### Density of states near the Fermi level and degree of spin polarisation near the Fermi level for a set of crystals that contain palladium

Below are the density of states near the Fermi level and degree of spin polarisation near the Fermi level of 18 crystals that contain palladium. The values are results of PBE calculations carried out with SIESTA. The geometries were taken from earlier relaxations with PBEsol. The mean atomic mass depends only on the formula and is therefore not a calculated result. It should be kept in mind that these calculations do not establish whether each crystal can be made, and some are known only on paper.

| crystal | DOS within 0.2 eV of the Fermi level (states/eV per atom) | degree of spin polarisation (%) | mean atomic mass (u) |
|---|---|---|---|
| Co3Pd (Imm2) | 0.905 | 69.85 | 70.80 |
| MnCoNiPd (Pmm2) | 0.731 | 48.78 | 69.75 |
| Fe3CoNiPd (Amm2) | 0.817 | 65.04 | 65.26 |
| Ni5Pd (C2/m) | 1.624 | 80.26 | 66.65 |
| Co2Pd4Si3 (Amm2) | 0.583 | 22.67 | 69.76 |
| Fe3Pd (Fm-3m) | 0.918 | 70.51 | 68.49 |
| CoNi2Pd2 (I4mm) | 1.337 | 74.32 | 77.83 |
| Fe6PdPt (P4/mmm) | 1.027 | 66.57 | 79.57 |
| LaCoPdSi2 (I-4m2) | 0.581 | 2.40 | 72.09 |
| Fe2Pd (I4/mmm) | 0.803 | 61.13 | 72.70 |
| FeNi2Pd2Pt (C2) | 0.979 | 64.24 | 96.86 |
| CoNi2Pd (Pmm2) | 1.397 | 79.01 | 70.68 |
| Mn2Ni5Pd (Pmmm) | 0.957 | 3.80 | 63.72 |
| Co2Pd (Immm) | 1.115 | 76.20 | 74.76 |
| MnPd3 (Cu3Au type) | 0.901 | 13.06 | 93.55 |
| Co5Ni4Pd (P3m1) | 1.003 | 68.18 | 63.59 |
| Li2MgMnPd4 (R-3m) | 0.237 | 5.21 | 64.85 |
| Co2Pd (P6_3/mmc) | 1.157 | 78.64 | 74.76 |

Ni5Pd has the highest degree of spin polarisation near the Fermi level (80.26 %) and LaCoPdSi2 the lowest (2.40 %). Crystals with a higher density of states near the Fermi level mostly also have a higher degree of spin polarisation near the Fermi level. Mn2Ni5Pd has a higher density of states near the Fermi level than Fe2Pd (0.957 states/eV per atom against 0.803 states/eV per atom), but its degree of spin polarisation near the Fermi level is lower (3.80 % against 61.13 %). The same kind of exception occurs for Fe6PdPt and Fe3Pd. Although Fe6PdPt has the higher density of states near the Fermi level of the two (1.027 states/eV per atom against 0.918 states/eV per atom), its degree of spin polarisation near the Fermi level is lower: 66.57 % against 70.51 %. Although Fe3Pd and MnPd3 are close in density of states near the Fermi level, at 0.918 states/eV per atom and 0.901 states/eV per atom, their degree of spin polarisation near the Fermi level values of 70.51 % and 13.06 % are clearly different. For the 4 crystals that contain manganese, the mean degree of spin polarisation near the Fermi level is 17.71 %. The rest have a mean of 62.79 %.